## Elastic constant C33, elastic constant C13 and Young's modulus of crystals of three elements

For 11 crystals of three elements, PET-OMat-S calculations in UPET 0.3.1 yield the elastic constant C33, elastic constant C13 and Young's modulus shown in the table. We take the mean atomic mass from the formula. It is not a calculation result.

```
crystal           C33 (GPa)  mean atomic mass (u)  C13 (GPa)  Young's modulus (GPa)
ZrHfZn6 (I4mm)       113.47                 82.75         80                    115
Cu2AgSb (P-6m2)      128.48                 89.18         67                     30
WTeO2 (P4/mmm)        82.29                 85.86         19                    139
Ag3Au2Bi (R32)       123.24                154.42         73                     46
Ti4TaN5 (P-6m2)      700.84                 44.25        111                    434
Zn3Te2Se (P3m1)       87.99                 88.39         24                     57
MoSiC2 (P-4m2)       358.11                 37.01        175                    150
NiIrRu2 (P3m1)       489.98                113.26        163                    338
VCr4N5 (R-3m)        343.33                 32.90        166                    313
TiNbAl2 (I4/mmm)     184.10                 48.68         88                    172
Mn2HgTe3 (I-4m2)      39.81                115.54         28                     33
```

The elastic constant C33 and the Young's modulus mostly increase together across the table. Cu2AgSb and WTeO2 go the other way. Cu2AgSb has the higher elastic constant C33, 128.48 GPa against 82.29 GPa, and still its Young's modulus is lower, 30 GPa against 139 GPa. At 434 GPa, the Young's modulus of Ti4TaN5 is the highest in the set. Cu2AgSb has the lowest, 30 GPa. Crystals that contain tellurium, 3 in all, average 76 GPa in Young's modulus, against 200 GPa for the remainder.